**Overview of the calculated density and lattice parameter a of crystals with the half-Heusler structure**

The density and lattice parameter a reported here for 16 crystals with the half-Heusler structure are calculated values. They were obtained with UPET, using PET-MAD-S 1.6. The mean atomic mass depends only on the chemical formula and is therefore not a result of the calculations.

```
crystal  density (g/cm³)  mean atomic mass (u)  a (Å)
ZnHF                 4.9                 28.46   4.88
LiMgN                2.5                 15.08   4.94
CdHF                 5.9                 44.14   5.30
HgHF                 9.1                 73.53   5.44
NiSiGe               6.3                 53.14   5.53
TiNiSi               5.3                 44.88   5.53
NaAgO                5.5                 48.95   5.60
ZnNiSb               8.0                 81.94   5.88
ZnAgP                6.5                 68.07   5.95
LiGaAu               8.2                 91.21   6.05
MgCuBi               7.7                 98.94   6.36
LiMgBi               5.9                 80.08   6.47
ScAgSn               6.6                 90.51   6.49
YAuPb               10.4                164.36   6.80
BaIF                 4.3                 94.41   7.58
BaIBr                4.4                114.71   8.03
```

With 8.03 Å, BaIBr has the largest lattice parameter a of all crystals in the table, whereas the lattice parameter a of ZnHF is smallest, at 4.88 Å. The mean atomic masses and lattice parameters a in the table are broadly correlated: crystals with a higher mean atomic mass mostly show a larger lattice parameter a. One deviation from the trend is found when HgHF is compared with NaAgO: with a higher mean atomic mass (73.53 u against 48.95 u), HgHF nevertheless has a lattice parameter a that is smaller (5.44 Å against 5.60 Å).